# Computed net spin moments per atom for crystals that contain boron

The table gives the net spin moments per atom calculated for 7 crystals that contain boron. The calculations were performed with VASP 6.6.1 at the r2SCAN level. The structures used here were obtained from a preceding relaxation with PBEsol. The mean atomic mass in the table is not a result of the calculations but follows directly from the chemical formula.

| crystal | structure | mean atomic mass (u) | net moment per atom (μB) |
|---|---|---|---|
| CeGa3B3 | R3m | 55 | 0.20 |
| Mn3B4 | Immm | 30 | 0.94 |
| FeBO3 | R-3c | 23 | 1.00 |
| MnFeB | P4/nbm | 41 | 1.09 |
| Fe4B3 | C2/c | 37 | 1.14 |
| MnFeB | P4/mbm | 41 | 1.38 |
| MnFe7B4 | Cmm2 | 41 | 1.46 |

The smallest net spin moment per atom is obtained for CeGa3B3, with 0.20 μB, and the largest for MnFe7B4, with 1.46 μB. For the crystals in the table, the net spin moment per atom gives no clear indication of the mean atomic mass. The 4 crystals that contain manganese have a mean net spin moment per atom of 1.22 μB, compared with 0.78 μB for the others.